### Crystals of space group P-6m2 that contain sulfur, band gaps

I calculated the band gaps of 6 crystals of space group P-6m2 that contain sulfur with r2SCAN+D3(BJ) in GPAW 26.7.0, and the table below lists the results. The crystal structures had been relaxed with PBE+D3(BJ) before these calculations. Mean atomic masses follow from the formulas alone.

| crystal | mean atomic mass (u) | band gap (eV) |
|---|---|---|
| GaS | 51 | 1.83 |
| Al2SeS | 41 | 1.60 |
| InS | 73 | 1.13 |
| GaInSeS | 74 | 1.05 |
| GaTlS2 | 85 | 0.56 |
| Ga2TeS | 75 | 0.26 |

As a rough rule, a higher mean atomic mass comes with a smaller band gap in these crystals. One exception is GaS: its mean atomic mass is higher than that of Al2SeS (51 u against 41 u), yet its band gap is larger (1.83 eV against 1.60 eV). GaInSeS and Ga2TeS have nearly the same mean atomic mass (74 u and 75 u), but clearly different band gaps (1.05 eV and 0.26 eV).